Crystals of three elements, with shear modulus, maximum zone-centre phonon frequency without LO shift and elastic constant C11

The table lists shear modulus, maximum zone-centre phonon frequency without LO shift and elastic constant C11 for 12 crystals of three elements. All values were calculated with MACE-MPA-0 in MACE.

```
crystal                    shear modulus (GPa)  max. phonon at Γ, no LO shift (cm⁻¹)  C11 (GPa)
Ti5CN4 (I4/m)                            196.2                                 610.9      550.9
Sc2InN3 (P-3m1)                          107.9                                 574.6      375.3
Ti4NiRu5 (P4/mmm)                         92.1                                 334.3      358.6
GdGaO3 (cubic perovskite)                 87.1                                 682.7      309.7
Mg4CuO5 (I4/m)                            80.1                                 475.2      241.7
CoNiSn4 (P4/nmm)                          33.6                                 194.5      125.5
Ge3SeS2 (P-3m1)                           32.3                                 235.0      107.7
Sr4As2O (I4/mmm)                          28.8                                 312.9      101.2
BaSnTe2 (R-3m)                            18.8                                 111.5       56.8
Y2Mg3P4 (P-43m)                           15.1                                 341.8       92.9
BaHfS2 (R3m)                               7.1                                 324.7       51.4
Y2Mg3Sb4 (P-43m)                           5.3                                 231.8       66.0
```

A tendency is seen: as the elastic constant C11 rises, the shear modulus mostly rises with it. Compare Y2Mg3P4 (elastic constant C11 92.9 GPa, shear modulus 15.1 GPa) with BaSnTe2 (elastic constant C11 56.8 GPa, shear modulus 18.8 GPa). Y2Mg3P4 has the higher elastic constant C11, yet the lower shear modulus. The elastic constant C11 ranges from 51.4 GPa for BaHfS2 to 550.9 GPa for Ti5CN4.